The mean nearest-neighbour distance, maximum zone-centre phonon frequency without LO shift and minimum optical phonon frequency listed here for 11 crystals of space group P4/mmm are calculated values (MACE-MPA-0, MACE 0.3.16).

| crystal | mean nearest-neighbour distance (Å) | max. phonon at Γ, no LO shift (cm⁻¹) | min. optical phonon at Γ (cm⁻¹) |
|---|---|---|---|
| MgSn2PbO6 | 2.18 | 815.6 | −212.1 |
| SrHfTi2O6 | 2.08 | 775.1 | −179.3 |
| Mg2ScBiO6 | 2.13 | 764.9 | −241.5 |
| TaNbV2C4 | 2.17 | 683.9 | 110.1 |
| Ca2NbPbO6 | 2.21 | 674.7 | −209.9 |
| CoMoSi4 | 2.36 | 428.0 | 136.7 |
| NaMg4As2P | 2.76 | 291.2 | −36.8 |
| Al3Cu | 2.67 | 268.9 | 86.4 |
| Mn5Co3Pt2 | 2.56 | 265.2 | 64.0 |
| KLaHf2Se6 | 2.79 | 234.4 | −62.1 |
| ZnAlPt6 | 2.76 | 195.6 | 39.8 |

The largest mean nearest-neighbour distance belongs to KLaHf2Se6, at 2.79 Å, and the smallest mean nearest-neighbour distance to SrHfTi2O6, at 2.08 Å. Sorting by mean nearest-neighbour distance roughly reverses the order by maximum zone-centre phonon frequency without LO shift, with lower maximum zone-centre phonon frequencies without LO shift mostly among crystals of larger mean nearest-neighbour distance. Not every pair fits. Although the mean nearest-neighbour distance of MgSn2PbO6 is larger than that of Mg2ScBiO6 (2.18 Å, 2.13 Å), its maximum zone-centre phonon frequency without LO shift, 815.6 cm⁻¹, is higher than the 764.9 cm⁻¹ of Mg2ScBiO6.

The table lists imaginary phonon frequencies as negative numbers. Any such value means the structure is unstable in this form. Whether each of these crystals can actually be made is not settled by such calculations, and some are purely hypothetical.